### Computed electron affinity, band gap, mean nearest-neighbour distance and surface energy for a set of films with (11-20) faces

The table lists the electron affinity, band gap, mean nearest-neighbour distance and surface energy of 10 films with (11-20) faces, calculated with PBEsol in the unnamed plane-wave code.

| crystal | crystal structure | film | electron affinity (eV) | band gap (eV) | mean nearest-neighbour distance (Å) | surface energy (J/m²) |
|---|---|---|---|---|---|---|
| AlIn4Sb2P3(11-20) | R3m | 4.3 Å | 3.67 | 1.58 | 2.500 | 0.466 |
| MgZn4Te5(11-20) | R3m | 6.5 Å | 3.71 | 1.58 | 2.603 | 0.347 |
| MgZn2N2(11-20) | P-3m1 | 9.9 Å | 3.99 | 0.44 | 1.929 | 1.650 |
| AlGa4P2N3(11-20) | R3m | 6.8 Å | 4.05 | 1.27 | 2.004 | 0.660 |
| Sr2ScBiO6(11-20) | R-3 | 5.8 Å | 4.13 | 1.42 | 2.085 | 1.027 |
| Cd4As2S(11-20) | P3m1 | 6.7 Å | 4.17 | 1.03 | 2.502 | 0.259 |
| ZnHgSeS(11-20) | P3m1 | 6.1 Å | 4.20 | 1.62 | 2.382 | 0.247 |
| AlGa2SbAs2(11-20) | P3m1 | 10.3 Å | 4.34 | 0.53 | 2.473 | 0.622 |
| ZnHgTeSe(11-20) | R3m | 8.6 Å | 4.37 | 0.93 | 2.501 | 0.250 |
| Al2GaInP4(11-20) | R3m | 5.9 Å | 5.04 | 0.51 | 2.363 | 0.906 |

The highest surface energy in the set belonged to MgZn2N2(11-20), at 1.650 J/m², while ZnHgSeS(11-20) had the lowest surface energy, at 0.247 J/m². When the crystals were compared pairwise, the one with the larger mean nearest-neighbour distance usually had the lower surface energy. Compared with ZnHgSeS(11-20), MgZn4Te5(11-20) had a larger mean nearest-neighbour distance (2.603 Å against 2.382 Å) but a higher surface energy (0.347 J/m² against 0.247 J/m²), contrary to the trend. A similar mean nearest-neighbour distance did not imply a similar surface energy: ZnHgSeS(11-20) (2.382 Å) and Al2GaInP4(11-20) (2.363 Å) had values of surface energy of 0.247 J/m² and 0.906 J/m², respectively.